### Table of density of states near the Fermi level and mean nearest-neighbour distance for crystals of space group P3m1 that contain sulfur

The table listed the density of states near the Fermi level and mean nearest-neighbour distance of 7 crystals of space group P3m1 that contain sulfur, calculated with r2SCAN+D3(BJ) in VASP. Mean atomic masses were taken from the composition given by each formula and were not part of the calculated results.

```
crystal    DOS within 0.2 eV of the Fermi level (states/eV per atom)  mean atomic mass (u)  mean nearest-neighbour distance (Å)
TiSeS                                                           0.17                 52.97                               2.4566
HfTaSnS6                                                        0.25                 74.50                               2.5204
TiMoTe2S2                                                       0.29                 77.19                               2.5299
GaAuS2                                                          0.49                 82.70                               2.3685
Ta2WSe4S2                                                       0.51                102.86                               2.5308
TaMoTe2S2                                                       0.53                 99.37                               2.5486
ReMoSe2S2                                                       0.60                 84.04                               2.4359
```

ReMoSe2S2 showed the highest density of states near the Fermi level in the table (0.60 states/eV per atom), while the lowest density of states near the Fermi level, 0.17 states/eV per atom, was found for TiSeS. A higher mean atomic mass mostly went together with a higher density of states near the Fermi level. An exception was Ta2WSe4S2: its mean atomic mass of 102.86 u was higher than the 84.04 u of ReMoSe2S2, yet its density of states near the Fermi level, 0.51 states/eV per atom, was lower than that of ReMoSe2S2, 0.60 states/eV per atom.